Crystals that contain strontium, calculated formation energy, band gap and volume per atom

The table lists formation energy, band gap and volume per atom for 10 crystals that contain strontium, calculated with PBE+D3 in CP2K 2026.2.

| crystal | structure | formation energy (eV/atom) | band gap (eV) | volume per atom (Å³) |
|---|---|---|---|---|
| SrSn2PbO6 | I-42m | -1.74 | 1.064 | 14.02 |
| SrAu2O4 | I4_1/a | -1.19 | 1.536 | 14.50 |
| BaSrAu4O8 | I-4 | -1.16 | 1.445 | 15.22 |
| SrLiAlIn2P4 | P-42m | -0.56 | 0.625 | 24.96 |
| SrCd2S3 | Cmmm | -0.95 | 0.000 | 26.03 |
| BaNa3Sr2P3 | Amm2 | -0.87 | 1.265 | 26.33 |
| Sr2InTlHg4 | R-3m | -0.44 | 0.000 | 27.57 |
| Sr2HgBi2 | Ibam | -0.67 | 0.000 | 36.17 |
| BaSr3Hg2Bi4 | Cm | -0.67 | 0.000 | 37.39 |
| Ba3SrHg2Bi4 | Cm | -0.71 | 0.000 | 39.73 |

- Ba3SrHg2Bi4 has the largest volume per atom at 39.73 Å³. SrSn2PbO6 has the smallest volume per atom at 14.02 Å³.
- On the whole, band gap runs against volume per atom: the larger the volume per atom, the smaller the band gap, with exceptions.
- One exception: the volume per atom of BaSrAu4O8 is larger than that of SrSn2PbO6, 15.22 Å³ against 14.02 Å³, yet its band gap, 1.445 eV, is larger than 1.064 eV.
- The same holds for BaNa3Sr2P3 and SrLiAlIn2P4, with 26.33 Å³ and 24.96 Å³ for volume per atom, and 1.265 eV and 0.625 eV for band gap. So BaNa3Sr2P3 combines the larger volume per atom with the larger band gap.
- The 3 crystals that contain oxygen have a mean volume per atom of 14.58 Å³, the rest 31.17 Å³.